Calculations with PBE+D3(BJ) in GPAW gave the defect formation energy and gap between filled and empty levels of the 16 selenium vacancies in crystals that contain sulfur shown below.

| crystal | crystal structure | defect | defect formation energy (eV) | gap between filled and empty levels (eV) |
|---|---|---|---|---|
| Sn2SeS3 | P3m1 | Se vacancy, cell of 23 atoms | 1.46 | 0.15 |
| W4Se3S5 | P3m1 | Se vacancy (site 2 of 3), cell of 35 atoms | 2.83 | 0.03 |
| ZrHf2Se2S4 | C2/m | Se vacancy, cell of 26 atoms | 3.29 | 0.00 |
| WMoSeS3 | Cm | Se vacancy, cell of 35 atoms | 2.70 | 0.36 |
| Hf2Se3S | P3m1 | Se vacancy (site 6 of 6), cell of 35 atoms | 3.65 | 0.00 |
| Hf3Se5S | Cm | Se vacancy (site 2 of 5), cell of 26 atoms | 3.53 | 0.00 |
| HfSeS | P3m1 | Se vacancy (site 1 of 4), cell of 35 atoms | 3.52 | 0.00 |
| Mo4Se3S5 | P3m1 | Se vacancy (site 3 of 3), cell of 35 atoms | 2.76 | 0.16 |
| Ga8Se5S3 | Cm | Se vacancy (site 1 of 5), cell of 31 atoms | 2.88 | 0.35 |
| Ga4TeSe2S | P3m1 | Se vacancy (site 1 of 2), cell of 31 atoms | 2.96 | 0.00 |
| Ga7InSe7S | P3m1 | Se vacancy (site 1 of 7), cell of 47 atoms | 2.87 | 0.44 |
| MoSeS | P3m1 | Se vacancy (site 1 of 4), cell of 35 atoms | 2.84 | 0.19 |
| Ga3InSeS3 | P3m1 | Se vacancy, cell of 31 atoms | 2.64 | 0.40 |
| Ga2In2Se3S | P3m1 | Se vacancy (site 1 of 3), +1% biaxial strain in the (0001) plane, cell of 31 atoms | 2.03 | 0.49 |
| WSeS | P-3m1 | Se vacancy (site 2 of 2), cell of 35 atoms | 2.84 | 0.81 |
| In2SeS | R3m | Se vacancy, cell of 27 atoms | 1.99 | 0.86 |

The Se vacancy in W4Se3S5 and the Se vacancy in Ga7InSe7S have nearly the same defect formation energy, 2.83 eV and 2.87 eV, but clearly different gaps between filled and empty levels, 0.03 eV and 0.44 eV. Where the defect formation energy is higher, the gap between filled and empty levels is mostly smaller. The Se vacancy in WSeS and the Se vacancy in Sn2SeS3 depart from this. The Se vacancy in WSeS has the higher defect formation energy (2.84 eV against 1.46 eV), yet its gap between filled and empty levels is larger (0.81 eV against 0.15 eV). The same holds for the Se vacancy in Ga8Se5S3 relative to the Se vacancy in W4Se3S5. At 2.88 eV, its defect formation energy is higher than the 2.83 eV of the Se vacancy in W4Se3S5, yet its gap between filled and empty levels, 0.35 eV, is larger than the 0.03 eV of the Se vacancy in W4Se3S5. For the 4 entries that contain indium, the mean gap between filled and empty levels comes to 0.55 eV. For the rest it is 0.17 eV.

The defects carry no charge. Atoms removed or added are exchanged with the pure elements.